Results for crystals of space group I4/mmm: formation energy, density of states near the Fermi level and Fermi velocity

The table lists formation energy, density of states near the Fermi level and Fermi velocity for 19 crystals of space group I4/mmm, calculated with PBEsol in VASP 6.6.1. The mean atomic mass is not a calculated result. It follows directly from the chemical formula.

| crystal | formation energy (eV/atom) | DOS within 0.2 eV of the Fermi level (states/eV per atom) | mean Fermi velocity (×10⁵ m/s) | mean atomic mass (u) |
|---|---|---|---|---|
| Cr2Al | −0.121 | 0.9 | 2.694 | 44 |
| Na3Sn | −0.148 | 0.3 | 6.932 | 47 |
| VCo3 | −0.153 | 1.1 | 2.346 | 57 |
| SiGe2 | 0.348 | 0.4 | 11.983 | 58 |
| Co2NiCu | 0.110 | 1.2 | 2.656 | 60 |
| Co2Cu | 0.816 | 1.3 | 2.557 | 60 |
| Al2W | 0.051 | 0.8 | 3.769 | 79 |
| NbAs2 | −0.466 | 0.5 | 8.114 | 81 |
| NaIn2 | −0.122 | 0.3 | 9.167 | 84 |
| NaPd3 | 0.085 | 1.2 | 2.151 | 86 |
| VRh2Sn | −0.432 | 0.8 | 2.236 | 94 |
| Cu3Ir | 0.158 | 0.8 | 2.354 | 96 |
| Cu3Pt | −0.117 | 0.3 | 7.241 | 96 |
| ZrAg2 | −0.097 | 0.5 | 2.559 | 102 |
| Cu2Au | −0.026 | 0.3 | 10.417 | 108 |
| Ag3Sn | −0.030 | 0.3 | 9.351 | 111 |
| InAu2 | −0.157 | 0.3 | 11.053 | 170 |
| AgBi2 | 0.099 | 0.5 | 9.253 | 175 |
| PtBi2 | −0.125 | 0.4 | 7.541 | 204 |

On the whole, density of states near the Fermi level decreases as Fermi velocity increases. Entries with a higher Fermi velocity mostly show a lower density of states near the Fermi level. AgBi2 and Na3Sn deviate from this tendency. AgBi2 has the higher Fermi velocity of the two (9.253 ×10⁵ m/s against 6.932 ×10⁵ m/s), yet its density of states near the Fermi level is higher than that of Na3Sn (0.5 states/eV per atom against 0.3 states/eV per atom). The comparison of Co2NiCu with VRh2Sn gives a further deviation. Although the Fermi velocity of Co2NiCu is higher (2.656 ×10⁵ m/s against 2.236 ×10⁵ m/s), the density of states near the Fermi level of Co2NiCu is higher (1.2 states/eV per atom against 0.8 states/eV per atom). A close match in Fermi velocity between Co2Cu and ZrAg2 (2.557 ×10⁵ m/s, 2.559 ×10⁵ m/s) is accompanied by a clear difference in density of states near the Fermi level (1.3 states/eV per atom, 0.5 states/eV per atom). The largest value of Fermi velocity is found for SiGe2, the smallest for NaPd3. The two values are 11.983 ×10⁵ m/s and 2.151 ×10⁵ m/s. Mean Fermi velocity: 2.520 ×10⁵ m/s for the 3 crystals that contain cobalt, 6.676 ×10⁵ m/s for the remaining crystals.